**Change in volume per atom and density of states near the Fermi level for point defects in crystals that contain platinum**

We calculated change in volume per atom and density of states near the Fermi level for 8 point defects in crystals that contain platinum. The method was r2SCAN. The program was VASP. The results are listed below.

\begin{tabular}{lrrrr}
\hline
crystal & crystal structure & defect & change in volume (\%) & DOS within 0.4 eV of the Fermi level (states/eV per atom) \\
\hline
Co2NiPtSi4 & Pm & 25\% Al & 1.7 & 0.362 \\
MnPt3 & Cu3Au type & Sb-doped, cell of 32 atoms & 1.3 & 0.570 \\
PtSn & NiAs type & Bi-doped, cell of 32 atoms & 0.8 & 0.370 \\
CuPt & R-3m & 12.5\% Ag & 0.7 & 0.421 \\
Pt7Sb & Fm-3m & 12.5\% In & -0.1 & 1.000 \\
TaPt3 & Pmmn & 4.17\% Zn & -0.2 & 0.450 \\
In2Pt8As & P4/mmm & Ga-doped, cell of 44 atoms & -0.7 & 0.441 \\
PtSb2 & Pa-3 & Co-doped, cell of 24 atoms & -1.5 & 0.266 \\
\hline
\end{tabular}

The density of states near the Fermi level ranges from 0.266 states/eV per atom for Co-doped PtSb2 to 1.000 states/eV per atom for Pt7Sb with 12.5% In. The densities of states near the Fermi level and the changes in volume per atom in this table are not clearly related.